Below are 8 point defects in crystals that contain germanium with their defect formation energy and outward shift of the neighbours. Each value was calculated in GPAW with PBE.

```json
[
  {"crystal": "Si3GeO8", "crystal structure": "Cmmm", "defect": "O vacancy (site 3 of 3), cell of 23 atoms", "defect formation energy (eV)": 6.02, "mean outward shift of neighbours (Å)": -0.025},
  {"crystal": "NbGe2", "crystal structure": "P6_222", "defect": "Ge vacancy, cell of 26 atoms", "defect formation energy (eV)": 1.69, "mean outward shift of neighbours (Å)": -0.031},
  {"crystal": "Li4SiGeS6", "crystal structure": "Cm", "defect": "S vacancy (site 3 of 4), cell of 35 atoms", "defect formation energy (eV)": 2.51, "mean outward shift of neighbours (Å)": -0.064},
  {"crystal": "Ti5Ge3", "crystal structure": "P6_3/mcm", "defect": "Ti vacancy (8-fold site), cell of 31 atoms", "defect formation energy (eV)": 2.21, "mean outward shift of neighbours (Å)": -0.065},
  {"crystal": "MoGe2", "crystal structure": "Pnma", "defect": "Ge vacancy (8-fold site), cell of 23 atoms", "defect formation energy (eV)": 2.20, "mean outward shift of neighbours (Å)": -0.071},
  {"crystal": "Ge2SnTe3", "crystal structure": "Cm", "defect": "Te vacancy (site 3 of 3), cell of 23 atoms", "defect formation energy (eV)": 2.08, "mean outward shift of neighbours (Å)": -0.147},
  {"crystal": "ZnGeP2", "crystal structure": "I-42d", "defect": "Zn vacancy, cell of 31 atoms", "defect formation energy (eV)": 2.95, "mean outward shift of neighbours (Å)": -0.157},
  {"crystal": "SiGe", "crystal structure": "Pm", "defect": "Si vacancy (site 4 of 4), cell of 31 atoms", "defect formation energy (eV)": 2.81, "mean outward shift of neighbours (Å)": -0.211}
]
```

Among these crystals, the defect formation energy of the O vacancy in Si3GeO8 is highest, at 6.02 eV. The defect formation energy of the Ge vacancy in NbGe2 is lowest, at 1.69 eV. In this table, the defect formation energy says little about the outward shift of the neighbours. The 3 crystals that contain silicon have a mean defect formation energy of 3.78 eV. The others have a mean of 2.23 eV. The defects are neutral. Their energies are for atoms exchanged with the pure elements.